Listed are 14 point defects in crystals that contain silicon. For each, substitution energy, density of states near the Fermi level and change in volume per atom were calculated with PBEsol, using VASP 6.6.1.

```
crystal,crystal structure,defect,substitution energy (eV),DOS within 0.4 eV of the Fermi level (states/eV per atom),change in volume (%)
Ta6SiGe,Pm-3,"As-doped, cell of 32 atoms",0.3,0.893,0.2
YFe2Si2,I4/mmm,"In-doped, cell of 25 atoms",2.9,0.882,3.1
PdPtSi,I-4m2,"Au-doped, +3% biaxial strain in the (001) plane, cell of 24 atoms",1.1,0.379,0.2
WMoSi4,I4_1/amd,"Pb-doped, cell of 24 atoms",7.9,0.335,5.8
BaPtSi3,I4mm,"La-doped, cell of 25 atoms",-1.1,0.315,-1.4
NiSi2,I4/mmm,"Al-doped, −0.75% biaxial strain in the (001) plane, cell of 24 atoms",3.1,0.309,3.4
CoSi2,fluorite,"Pd-doped, cell of 24 atoms",0.7,0.301,2.7
Si2GeC,P3m1,"Bi-doped, cell of 36 atoms",2.5,0.286,1.9
LaCu2Si2,I4/mmm,"Ge-doped, cell of 25 atoms",0.1,0.273,0.4
NbSiAs,P4/nmm,"Ta-doped, cell of 24 atoms",0.3,0.237,0.0
YTaBe2Si2,P-3m1,"La-doped, cell of 24 atoms",0.7,0.228,2.3
WSiGe,I4mm,"Sb-doped, cell of 27 atoms",1.6,0.208,2.0
Si3Pb,P-4m2,"In-doped, cell of 32 atoms",-0.2,0.196,-0.5
Si4Ge3C,P-43m,"N-doped, cell of 32 atoms",-0.1,0.160,-4.7
```

Crystals with a larger change in volume per atom tend to have a higher substitution energy. The tendency does not hold for Pd-doped CoSi2 compared with Bi-doped Si2GeC. Although Pd-doped CoSi2 has the larger change in volume per atom (2.7 %, against 1.9 % for Bi-doped Si2GeC), its substitution energy of 0.7 eV is lower than the 2.5 eV of Bi-doped Si2GeC. Change in volume per atom: maximum 5.8 % for Pb-doped WMoSi4, minimum −4.7 % for N-doped Si4Ge3C. The defects are neutral. Their energies refer to atoms exchanged with the pure elements.